## Calculated mean nearest-neighbour distance, formation energy and density for crystals of space group Cm

Calculations with PBEsol in VASP gave mean nearest-neighbour distance, formation energy and density for 12 crystals of space group Cm, as tabulated below. The mean atomic mass needs no calculation. It is fixed by the formula.

```
crystal      mean nearest-neighbour distance (Å)  formation energy (eV/atom)  mean atomic mass (u)  density (g/cm³)
Li4VInO6                                    1.81                     -2.1086                  24.1              3.5
Y2In3BN6                                    2.00                     -0.4977                  51.4              6.0
AlIn2PN2                                    2.08                     -0.2723                  52.6              5.2
Ta3VB4                                      2.10                     -0.8411                  79.6             12.4
Ta3W3C5                                     2.14                     -0.2984                 104.9             15.4
Cu2SnS3                                     2.29                     -0.3092                  57.0              4.8
Zn5Cd3S8                                    2.36                     -0.7249                  57.5              4.5
VW3Si7Ge                                    2.58                     -0.4223                  72.6              9.0
InBiP2                                      2.60                      0.1710                  96.4              6.4
Ti2CuW2                                     2.65                      0.1031                 105.4             11.6
Mg4Te3Se                                    2.68                     -0.9081                  69.9              3.7
Ge2Bi2Te4Se                                 2.82                     -0.1184                 128.1              7.0
```

Crystals with a larger mean nearest-neighbour distance mostly have a higher mean atomic mass as well. An exception: Mg4Te3Se has a mean nearest-neighbour distance of 2.68 Å against 2.14 Å for Ta3W3C5, so the larger value, but a mean atomic mass of 69.9 u against 104.9 u, which is lower. Another exception: Zn5Cd3S8 has a larger mean nearest-neighbour distance than Ta3VB4 (2.36 Å versus 2.10 Å), while its mean atomic mass is lower (57.5 u versus 79.6 u). Ge2Bi2Te4Se has the largest mean nearest-neighbour distance, 2.82 Å, and Li4VInO6 the smallest, 1.81 Å.